# Poisson's ratio, Debye temperature, shear modulus and longitudinal speed of sound in a set of crystals that contain phosphorus

What follows is a table of 6 crystals that contain phosphorus with their Poisson's ratio, Debye temperature, shear modulus and longitudinal speed of sound. None of the values is measured. All were calculated at the PBE+D4 level using CP2K 2026.2.

| crystal | structure | Poisson's ratio | elastic Debye temperature (K) | shear modulus (GPa) | longitudinal speed of sound (km/s) |
|---|---|---|---|---|---|
| Al2PN | Pmc2_1 | 0.274 | 665.4 | 67.69 | 8.8 |
| AlP | wurtzite | 0.272 | 542.0 | 47.20 | 8.0 |
| GaP | rock salt | 0.328 | 360.5 | 38.26 | 5.4 |
| Al2SbP | P-4m2 | 0.265 | 373.7 | 37.68 | 5.8 |
| In2PN | Pmc2_1 | 0.321 | 309.5 | 35.95 | 4.9 |
| InP | wurtzite | 0.295 | 288.1 | 30.79 | 4.8 |

- Of all the crystals listed, Al2PN has the highest Debye temperature (665.4 K) and InP the lowest (288.1 K).
- Sorting the crystals by longitudinal speed of sound gives exactly the same order as sorting them by Debye temperature, with no exception.
- Grouping by whether they contain aluminium, we find a mean Debye temperature of 527.0 K for the 3 that do and 319.4 K for those that do not.